We collect here the band gap, density and effective electron mass of 11 crystals of space group Cm. Each value was computed with LDA using SIESTA.

```
crystal      band gap (eV)  density (g/cm³)  electron mass (mₑ)
Sc3AlB2N6             1.64              3.2                1.77
AlB4N5                1.76              2.7                0.80
AlB2PN2               0.57              2.5                0.56
AlB3N4                4.41              3.5                0.46
HfSi3Ge2N8            1.38              6.4                0.39
CaCu2SnSe3S           0.45              4.8                0.13
Ga2In2SeS3            0.84              4.7                0.13
Ga3Se2S               0.94              4.8                0.12
Ga3In3Se4S2           0.51              5.2                0.09
In3Se2S               0.32              5.4                0.07
Al2In3BAs6            0.31              5.1                0.04
```

At 6.4 g/cm³, the density of HfSi3Ge2N8 is the highest in the set. At 2.5 g/cm³, that of AlB2PN2 is the lowest. Crystals with a higher density tend to have a smaller effective electron mass. One exception concerns HfSi3Ge2N8 and Ga3Se2S. Of the two, HfSi3Ge2N8 has the higher density, at 6.4 g/cm³ compared with 4.8 g/cm³. Its effective electron mass of 0.39 mₑ is nevertheless larger than the 0.12 mₑ found for Ga3Se2S. Compared with measured values, band gaps from LDA are usually too small. These calculations leave open whether each crystal can be prepared. A number of them exist only on paper.